Calculated change in volume per atom and distance to the site's neighbours for 9 point defects in crystals that contain arsenic are given in the table. The calculations used GFN1-xTB as implemented in tblite 0.8.0.

| crystal | crystal structure | defect | change in volume (%) | mean distance to neighbours (Å) |
|---|---|---|---|---|
| Al2AsP | Cm | 16.7% Cd | 5.67 | 2.72 |
| Ga3AlAs4 | Cm | 12.5% Se | 1.83 | 2.60 |
| Ga5As3P2 | R3m | Se-doped, cell of 30 atoms | 1.60 | 2.59 |
| Ga2InAsP2 | I-4m2 | S-doped, cell of 30 atoms | 1.12 | 2.49 |
| GaAl3As4 | R3m | 8.33% Si | 0.98 | 2.39 |
| GaAlAs2 | Cm | Mg-doped, cell of 24 atoms | 0.58 | 2.50 |
| GaAs | wurtzite | Ge-doped, cell of 36 atoms | 0.37 | 2.55 |
| AlGaAsP | Fmm2 | 12.5% Ni | -1.34 | 2.32 |
| InAs | wurtzite | C-doped, cell of 36 atoms | -3.38 | 2.27 |

The distance to the site's neighbours ranges from 2.27 Å for C-doped InAs to 2.72 Å for Al2AsP with 16.7% Cd. There is a general tendency for the distance to the site's neighbours to be larger in crystals whose change in volume per atom is larger, with some departures. This does not hold for S-doped Ga2InAsP2 and Ge-doped GaAs. Although the change in volume per atom of S-doped Ga2InAsP2 is larger (1.12 % compared with 0.37 %), its distance to the site's neighbours is smaller (2.49 Å compared with 2.55 Å).